For 6 crystals that contain calcium we calculated the effective hole mass and minimum direct gap with r2SCAN+rVV10, using VASP. The results are collected in the table below. The structures used here were first relaxed with PBE. The tabulated values were then calculated on those fixed structures. Do not count the mean atomic mass among the computed results. It is fixed by the formula. These results do not establish that each crystal can be made. Some of them exist only as calculated structures.

```
crystal    structure  mean atomic mass (u)  hole mass (mₑ)  minimum direct gap (eV)
Ca2TiSnO6     P4/mmm                  34.3            1.17                     2.83
NaCaLaI6        P312                 107.0            0.89                     3.33
Ca3Se2S        P-6m2                  51.7            0.62                     3.39
NaCaLaBr6       P312                  75.7            1.26                     4.21
NaCaLaCl6       P312                  46.1            1.70                     5.04
CaCO3           R-3c                  20.0            2.73                     5.75
```

The effective hole mass spans a range from 0.62 mₑ for Ca3Se2S up to 2.73 mₑ for CaCO3. Sorting by effective hole mass and by minimum direct gap gives broadly similar orders, since crystals with a larger effective hole mass tend to have a larger minimum direct gap. Ca2TiSnO6 and Ca3Se2S go against this tendency. The effective hole mass of Ca2TiSnO6 (1.17 mₑ) is larger than that of Ca3Se2S (0.62 mₑ), yet its minimum direct gap (2.83 eV) is smaller than the minimum direct gap of Ca3Se2S (3.39 eV). Take NaCaLaCl6 1.70 mₑ, NaCaLaBr6 1.26 mₑ, NaCaLaI6 0.89 mₑ. Here one element steps down its group each time, and the effective hole mass goes down every time.